### Crystals of space group F-43m: density, elastic constant C44 and transverse speed of sound

Below, 11 crystals of space group F-43m are listed together with their density, elastic constant C44 and transverse speed of sound. All values were computed in UPET with PET-OMat-S.

| crystal | density (g/cm³) | C44 (GPa) | transverse speed of sound (km/s) |
|---|---|---|---|
| TiCo4Mo | 8.707 | 122 | 3.51 |
| TaMnAlRh | 10.725 | 114 | 3.31 |
| TiMnAlPt | 9.838 | 108 | 3.25 |
| Co4WMo | 11.899 | 126 | 3.22 |
| GaCo4AuS8 | 5.519 | 58 | 3.10 |
| Ti2CoSi | 5.569 | 52 | 2.85 |
| LiAlCo4Se8 | 5.625 | 34 | 2.16 |
| LiMgPtSn | 8.405 | 66 | 2.04 |
| GdMgCo4 | 7.990 | 38 | 2.03 |
| ErYCdHg | 9.182 | 37 | 1.66 |
| KNdMgHg | 5.434 | 18 | 1.45 |

- The highest transverse speed of sound in the table belongs to TiCo4Mo (3.51 km/s), the lowest transverse speed of sound to KNdMgHg (1.45 km/s).
- A higher transverse speed of sound is, for most entries, accompanied by a higher elastic constant C44.
- This does not apply to every pair. TaMnAlRh has a higher transverse speed of sound than Co4WMo (3.31 km/s and 3.22 km/s) and nevertheless a lower elastic constant C44 (114 GPa and 126 GPa).
- Among the entries, 3 crystals contain magnesium. Their mean transverse speed of sound is 1.84 km/s, against 2.88 km/s for the rest of the table.